# Table of electron affinity, minimum direct gap and ionisation energy for films that contain oxygen

The table covers 10 films that contain oxygen. Their electron affinity, minimum direct gap and ionisation energy were obtained from calculations with HSE06@PBE in GPAW. The crystal structures had been relaxed beforehand with r2SCAN.

```
crystal,crystal structure,film,electron affinity (eV),minimum direct gap (eV),ionisation energy (eV)
HfGeO4(010),Cmmm,6.6 Å,4.9,3.9,8.809
SiO2(001),C2/c,13.7 Å,4.1,4.0,8.101
Ta2O5(010),Pmmn,13.0 Å,3.9,3.9,6.812
Ga2O3(0001),R-3c,11.2 Å,3.4,4.6,7.933
ZrO2(100),P4_2/nmc,3.6 Å,1.9,5.5,7.305
YClO(100),P4/nmm,7.7 Å,1.7,6.2,7.685
BaO2(001),I4/mmm,10.3 Å,1.6,4.1,5.675
HfO2(010),P2_1/c,7.7 Å,1.6,3.4,4.972
MgHf2O5(001),Cmcm,15.5 Å,1.5,5.4,6.661
Na2Be2O3(001),P2_1/c,12.3 Å,1.4,4.6,5.962
```

HfGeO4(010) marks the upper end of the electron affinity range with 4.9 eV, and Na2Be2O3(001) the lower end with 1.4 eV. A higher ionisation energy mostly goes with a larger electron affinity. YClO(100) has a higher ionisation energy than Ta2O5(010), 7.685 eV against 6.812 eV, but a smaller electron affinity, 1.7 eV against 3.9 eV. This runs against the trend. A further exception: Na2Be2O3(001) has the higher ionisation energy (5.962 eV against 4.972 eV for HfO2(010)), yet its electron affinity is smaller (1.4 eV against 1.6 eV).